### Net spin moment per atom, density of states near the Fermi level and degree of spin polarisation near the Fermi level across a set of crystals of three elements

The table summarizes PW91 results from FLEUR for the net spin moment per atom, density of states near the Fermi level and degree of spin polarisation near the Fermi level of 9 crystals of three elements. We used crystal structures relaxed earlier with PBEsol. Only the mean atomic mass is not computed here. It is fixed by the formula of each crystal.

| crystal | structure | net moment per atom (μB) | DOS within 0.2 eV of the Fermi level (states/eV per atom) | mean atomic mass (u) | degree of spin polarisation (%) |
|---|---|---|---|---|---|
| CoCuPt | P6_3/mmc | 0.70 | 1.24 | 105.85 | 74.3 |
| MnCoNi2 | Pmmm | 1.38 | 1.15 | 57.81 | 5.8 |
| LuCoRh | Imma | 0.20 | 1.03 | 112.27 | 19.8 |
| CoNiB | Ima2 | 0.16 | 1.01 | 42.81 | 33.9 |
| Fe2CoNi2 | I4mm | 1.52 | 0.94 | 57.60 | 48.9 |
| Cs2IrCl6 | Fm-3m | 0.11 | 0.74 | 74.53 | 87.0 |
| Fe6CoPt | P4/mmm | 2.25 | 0.64 | 73.64 | 35.9 |
| FeCoB2 | I-4m2 | 0.38 | 0.55 | 34.10 | 42.8 |
| GdAl3Cu | I4mm | 1.40 | 0.28 | 60.35 | 16.6 |

Within this table, the degree of spin polarisation near the Fermi level and the net spin moment per atom show no clear relation to each other. Of all entries, Fe6CoPt shows the largest net spin moment per atom, 2.25 μB, and Cs2IrCl6 the smallest, 0.11 μB.